### The substitution energy and maximum gap near the Fermi level of tin-doped crystals as calculated

For 11 tin-doped crystals, the following table gives the substitution energy and maximum gap near the Fermi level. These values come from calculations with r2SCAN, carried out in the unnamed code.

| crystal | crystal structure | defect | substitution energy (eV) | max. gap near the Fermi level (eV) |
|---|---|---|---|---|
| SiO2 | P3_221 | Sn-doped, cell of 27 atoms | 5.005 | 4.897 |
| ZrO2 | P4_2/nmc | Sn-doped, cell of 48 atoms | 6.040 | 4.654 |
| LaAsO4 | I4_1/a | Sn-doped, cell of 24 atoms | 2.342 | 4.411 |
| SiS2 | I-42d | Sn-doped, cell of 48 atoms | 1.026 | 3.147 |
| CrBO3 | R-3c | Sn-doped, cell of 40 atoms | 3.484 | 2.217 |
| V2O5 | C2/c | Sn-doped, cell of 42 atoms | 4.753 | 1.813 |
| Al5In2As4P3 | R3m | Sn-doped, cell of 42 atoms | 2.752 | 1.218 |
| CdS | wurtzite | Sn-doped, cell of 48 atoms | 1.605 | 0.838 |
| Ge | P4_32_12 | Sn-doped, cell of 48 atoms | 0.367 | 0.637 |
| Al2Ga2InSb5 | R3m | Sn-doped, cell of 40 atoms | 0.931 | 0.456 |
| HgTe | zinc blende | Sn-doped, cell of 32 atoms | 0.718 | 0.212 |

Crystals with a higher substitution energy tend to have a larger maximum gap near the Fermi level as well, although this is a tendency rather than a strict rule. Sn-doped V2O5 and Sn-doped LaAsO4 run against this tendency. Sn-doped V2O5 has the higher substitution energy (4.753 eV against 2.342 eV), while its maximum gap near the Fermi level of 1.813 eV is smaller than the 4.411 eV of Sn-doped LaAsO4. Another case runs against the tendency too. The substitution energy of Sn-doped Al5In2As4P3 is higher than that of Sn-doped SiS2, 2.752 eV as against 1.026 eV, but Sn-doped Al5In2As4P3 shows a smaller maximum gap near the Fermi level, 1.218 eV as opposed to 3.147 eV. The substitution energy ranges from 0.367 eV for Sn-doped Ge up to 6.040 eV for Sn-doped ZrO2, so these two crystals mark the lowest and the highest substitution energy in the table. Throughout, the defects carry no charge, and their energies assume that atoms are exchanged with the pure elements.